The table below lists the mean nearest-neighbour distance and formation energy of 8 crystals of space group C2/m, as calculated with r2SCAN+D3(BJ) in VASP.

<table>
<tr><th>crystal</th><th>mean nearest-neighbour distance (Å)</th><th>formation energy (eV/atom)</th></tr>
<tr><td>Sb2AsS2</td><td>2.462</td><td>-0.260</td></tr>
<tr><td>Sb2AsTe2</td><td>2.722</td><td>-0.050</td></tr>
<tr><td>Sb2AsO2</td><td>2.094</td><td>-0.832</td></tr>
<tr><td>Sb2AsSe2</td><td>2.569</td><td>-0.199</td></tr>
<tr><td>NbWSe4</td><td>2.542</td><td>-0.791</td></tr>
<tr><td>PtSnS4</td><td>2.422</td><td>-0.554</td></tr>
<tr><td>NbSnTe4</td><td>2.829</td><td>-0.303</td></tr>
<tr><td>AlB3N4</td><td>1.492</td><td>-1.064</td></tr>
</table>

No crystal in the table exceeds NbSnTe4 in mean nearest-neighbour distance, which reaches 2.829 Å there, and none falls below AlB3N4, at 1.492 Å. By and large, mean nearest-neighbour distance and formation energy rise together in this table, with a larger mean nearest-neighbour distance usually meaning a higher formation energy. The tendency has exceptions. One is NbSnTe4, which has a larger mean nearest-neighbour distance than Sb2AsSe2 (2.829 Å against 2.569 Å) but a formation energy of -0.303 eV/atom, lower than the -0.199 eV/atom of Sb2AsSe2.